## Table of band gap and electron affinity for films that contain carbon

Listed below are 8 films that contain carbon. Their band gap and electron affinity were calculated in GPAW with PBE0@PBE. Prior structure relaxation: r2SCAN.

<table>
<tr><th>crystal</th><th>crystal structure</th><th>film</th><th>band gap (eV)</th><th>electron affinity (eV)</th></tr>
<tr><td>Rb2CO3(10-11)</td><td>P6_3/mcm</td><td>4.1 Å</td><td>4.9</td><td>0.39</td></tr>
<tr><td>CsCSN(100)</td><td>Pnma</td><td>7.9 Å</td><td>5.8</td><td>0.79</td></tr>
<tr><td>CaCN2(11-20)</td><td>R-3m</td><td>7.4 Å</td><td>4.7</td><td>1.01</td></tr>
<tr><td>Cs2PtC2(11-20)</td><td>P-3m1</td><td>8.6 Å</td><td>2.1</td><td>1.14</td></tr>
<tr><td>CaCd2C3N6(010)</td><td>C2/m</td><td>10.7 Å</td><td>4.5</td><td>2.04</td></tr>
<tr><td>CaC2(010)</td><td>C2/c</td><td>6.1 Å</td><td>4.1</td><td>2.12</td></tr>
<tr><td>ZrSiC2(11-20)</td><td>R3m</td><td>9.9 Å</td><td>2.1</td><td>2.19</td></tr>
<tr><td>HfSiC2(11-20)</td><td>R3m</td><td>8.3 Å</td><td>2.1</td><td>2.41</td></tr>
</table>

HfSiC2(11-20) tops the table in electron affinity with 2.41 eV, and Rb2CO3(10-11) comes last with 0.39 eV. Crystals with a larger electron affinity mostly have a smaller band gap. An exception is CaC2(010): its electron affinity is larger than that of Cs2PtC2(11-20) (2.12 eV against 1.14 eV), yet its band gap is larger (4.1 eV against 2.1 eV).